### Band gap, electron affinity and ionisation energy across sheets that contain bismuth

The numbers below are calculated, not measured. They give band gap, electron affinity and ionisation energy for 9 sheets that contain bismuth, from HSE06@PBE runs in GPAW 26.7.0. The structures were relaxed first, with PBEsol. These calculations used them as they were.

```
crystal     band gap (eV)  electron affinity (eV)  ionisation energy (eV)
YBiCl2O2              5.0                     2.7                     7.6
BiSbBr6               3.3                     3.9                     7.2
BiI3                  3.3                     3.6                     6.9
SrBiO2F               2.1                     3.2                     5.3
Bi5SbSe9              1.2                     4.8                     6.0
SrBiS2F               1.2                     4.2                     5.3
BiSb3Te4S2            1.1                     4.0                     5.2
SrBiSe2F              1.0                     4.3                     5.3
SrBiTe2F              0.9                     4.4                     5.3
```

BiSb3Te4S2 has the lowest ionisation energy here, 5.2 eV. At the other end is YBiCl2O2, with 7.6 eV. There is a rough trend. A higher ionisation energy mostly comes with a larger band gap. BiSb3Te4S2 and SrBiTe2F are a counterexample. With 5.3 eV against 5.2 eV, SrBiTe2F has the higher ionisation energy. But its band gap is smaller: 0.9 eV, against 1.1 eV for BiSb3Te4S2. The mean ionisation energy is 5.3 eV for the 4 crystals that contain fluorine. For all others it is 6.6 eV.